### Crystals that contain potassium: calculated band gaps

For 8 crystals that contain potassium, the following table gives the band gaps. These values come from calculations with HSE06, carried out in VASP. It should be kept in mind that the geometries come from a prior relaxation with PBE. The mean atomic mass requires no calculation of the crystal at all, since it follows from the formula.

```
crystal          structure  band gap (eV)  mean atomic mass (u)
KMgF3     cubic perovskite            9.2                    24
K3TiF7              P4/mbm            5.1                    27
K4NaCl5               C2/m            6.3                    36
KCl              rock salt            6.4                    37
K2SeO                P-6m2            1.7                    43
K2Mg2SbP              P3m1            0.7                    47
KRe2S6               Fd-3m            0.0                    67
RbKAu2             Heusler            0.2                   130
```

The band gap ranges from 0.0 eV for KRe2S6 up to 9.2 eV for KMgF3, so these two crystals mark the smallest and the largest band gap in the table. On the whole, the band gap and the mean atomic mass move in opposite directions: where the band gap is larger, the mean atomic mass is mostly lower, with some exceptions. Compare KCl with K3TiF7: KCl has the larger band gap, 6.4 eV against 5.1 eV, while its mean atomic mass of 37 u is higher than the 27 u of K3TiF7.